Computed density and mean nearest-neighbour distance of crystals of space group P4/mmm that contain nickel

The following table covers 15 crystals of space group P4/mmm that contain nickel and gives their density and mean nearest-neighbour distance as calculated with MACE-MPA-0 in MACE. We take the mean atomic mass from the formula. It is not a calculation result.

```json
[
  {"crystal": "NiAgPt2", "density (g/cm³)": 15.4, "mean atomic mass (u)": 139.2, "mean nearest-neighbour distance (Å)": 2.751},
  {"crystal": "NiHg", "density (g/cm³)": 13.7, "mean atomic mass (u)": 129.6, "mean nearest-neighbour distance (Å)": 2.735},
  {"crystal": "Hf2NiRu", "density (g/cm³)": 12.9, "mean atomic mass (u)": 129.2, "mean nearest-neighbour distance (Å)": 2.778},
  {"crystal": "Ni2CuIr", "density (g/cm³)": 12.8, "mean atomic mass (u)": 93.3, "mean nearest-neighbour distance (Å)": 2.563},
  {"crystal": "NiCu9Pt2", "density (g/cm³)": 11.2, "mean atomic mass (u)": 85.1, "mean nearest-neighbour distance (Å)": 2.577},
  {"crystal": "Mn2ZnNi3", "density (g/cm³)": 7.8, "mean atomic mass (u)": 58.6, "mean nearest-neighbour distance (Å)": 2.519},
  {"crystal": "MnCoNi6", "density (g/cm³)": 8.6, "mean atomic mass (u)": 58.3, "mean nearest-neighbour distance (Å)": 2.487},
  {"crystal": "MnFeNi6", "density (g/cm³)": 8.5, "mean atomic mass (u)": 57.9, "mean nearest-neighbour distance (Å)": 2.497},
  {"crystal": "Mn2CoNi", "density (g/cm³)": 7.7, "mean atomic mass (u)": 56.9, "mean nearest-neighbour distance (Å)": 2.511},
  {"crystal": "MnNi", "density (g/cm³)": 7.5, "mean atomic mass (u)": 56.8, "mean nearest-neighbour distance (Å)": 2.541},
  {"crystal": "AlNi6Ge", "density (g/cm³)": 8.3, "mean atomic mass (u)": 56.5, "mean nearest-neighbour distance (Å)": 2.522},
  {"crystal": "CrAlNi6", "density (g/cm³)": 8.0, "mean atomic mass (u)": 53.9, "mean nearest-neighbour distance (Å)": 2.486},
  {"crystal": "Al2GaNi4Ge", "density (g/cm³)": 7.3, "mean atomic mass (u)": 53.9, "mean nearest-neighbour distance (Å)": 2.514},
  {"crystal": "CoNiSi2", "density (g/cm³)": 6.7, "mean atomic mass (u)": 43.4, "mean nearest-neighbour distance (Å)": 2.400},
  {"crystal": "TiNiSi4", "density (g/cm³)": 4.1, "mean atomic mass (u)": 36.5, "mean nearest-neighbour distance (Å)": 2.399}
]
```

NiAgPt2 tops the table in density with 15.4 g/cm³. TiNiSi4 sits at the bottom with 4.1 g/cm³. In general, where the mean atomic mass is higher, the density is higher too. The trend fails for MnNi against CrAlNi6: MnNi leads in mean atomic mass (56.8 u against 53.9 u), but its density is lower (7.5 g/cm³ against 8.0 g/cm³). The larger volume per atom of MnNi explains why it is less dense than CrAlNi6 despite its heavier atoms. Each atom of MnNi occupies 12.63 Å³, compared with 11.18 Å³ in CrAlNi6, and density is mean atomic mass divided by volume per atom. We see a further exception in Mn2ZnNi3 versus MnFeNi6. The mean atomic mass of Mn2ZnNi3 is higher (58.6 u against 57.9 u for MnFeNi6), and still the density of Mn2ZnNi3 is lower, at 7.8 g/cm³ against 8.5 g/cm³. Density is mean atomic mass divided by volume per atom. For Mn2ZnNi3 the volume per atom is 12.42 Å³, against 11.29 Å³ for MnFeNi6, and this is enough to make Mn2ZnNi3 the less dense crystal although its atoms are heavier.